The table below lists the maximum gap near the Fermi level and substitution energy of 16 point defects in crystals that contain aluminium, all calculated with r2SCAN in VASP 6.6.1.

```
crystal,crystal structure,defect,max. gap near the Fermi level (eV),substitution energy (eV)
AlN,rock salt,"As-doped, cell of 54 atoms",4.0,9.1
LaAlO3,R-3c,"Pd-doped, cell of 40 atoms",1.8,8.8
Li3AlGa2O6,C2/m,"Pb-doped, cell of 48 atoms",3.8,8.6
KAlSiO4,P6_3,"In-doped, cell of 42 atoms",4.6,8.3
ZnAl2O4,spinel,"Se-doped, cell of 28 atoms",2.9,6.7
K2NaAlF6,Fm-3m,"Zn-doped, cell of 40 atoms",5.6,4.8
Sc3AlN4,Cmmm,"C-doped, cell of 32 atoms",0.3,4.3
Al4GaInAs6,C222,"Sn-doped, cell of 24 atoms",0.9,2.5
Al4Ga3P7,R3m,"Pb-doped, cell of 42 atoms",1.1,2.4
Al2GaInN4,P-42m,"Si-doped, cell of 32 atoms",2.3,2.2
AlGa5As3P3,Pm,"Si-doped, cell of 24 atoms",1.3,1.9
Al2Ga4P5N,C2,"Zn-doped, cell of 36 atoms",1.1,1.8
GaAlAs2,P3m1,"Mg-doped, cell of 36 atoms",1.2,0.8
AlGa3Sb4,P3m1,"Ge-doped, cell of 32 atoms",0.4,0.6
YAlAsP,Pmm2,"Te-doped, cell of 32 atoms",0.9,0.4
Al3GaP2N2,P3m1,"B-doped, cell of 32 atoms",0.3,-0.6
```

Crystals with a larger maximum gap near the Fermi level mostly have a higher substitution energy as well. Mg-doped GaAlAs2 and C-doped Sc3AlN4 go against the tendency. Although the maximum gap near the Fermi level of Mg-doped GaAlAs2 is larger (1.2 eV versus 0.3 eV), its substitution energy is lower than that of C-doped Sc3AlN4 (0.8 eV versus 4.3 eV). A further exception is found for Zn-doped K2NaAlF6 and Pd-doped LaAlO3. The maximum gap near the Fermi level of Zn-doped K2NaAlF6 is larger (5.6 eV against 1.8 eV), but its substitution energy of 4.8 eV is lower than the 8.8 eV of Pd-doped LaAlO3. The 4 crystals that contain oxygen have a mean substitution energy of 8.1 eV, the others one of 2.5 eV. Defect energies are for atoms exchanged with the pure elements, and the defects are neutral.